Calculated ionisation energy, band gap and electron affinity of films that contain nitrogen

Calculated values of the ionisation energy, band gap and electron affinity follow for 10 films that contain nitrogen. The method is PBE, and the program is CP2K 2026.2. The structures used here are those relaxed with LDA.

```
crystal           crystal structure    film  ionisation energy (eV)  band gap (eV)  electron affinity (eV)
NaCNO(11-20)                    R3m   6.9 Å                    6.17          4.698                   1.476
Ge3N4(0001)                  P6_3/m   4.6 Å                    6.09          0.494                   5.599
AlGaInN3(001)                  P2_1  14.6 Å                    6.04          1.752                   4.292
Si2GeN4(010)                 P2_1/m   7.4 Å                    5.84          1.046                   4.793
Ga3AlN4(010)                     Cm   7.9 Å                    5.69          2.088                   3.603
AlN(10-10)                 wurtzite  10.7 Å                    5.67          2.824                   2.850
InN(11-20)                 wurtzite   7.0 Å                    5.26          0.546                   4.716
Ga5AsP2N2(11-20)                R3m   7.2 Å                    5.21          1.065                   4.145
GaInAsN(11-20)                 P3m1   7.1 Å                    4.52          0.259                   4.257
ScInN2(100)                    C2/m  20.4 Å                    4.11          1.672                   2.435
```

Crystals with a larger band gap mostly have a smaller electron affinity. Si2GeN4(010) and GaInAsN(11-20) run against this tendency. Si2GeN4(010) has the larger band gap, 1.046 eV against 0.259 eV, but its electron affinity, 4.793 eV, is larger than the 4.257 eV of GaInAsN(11-20).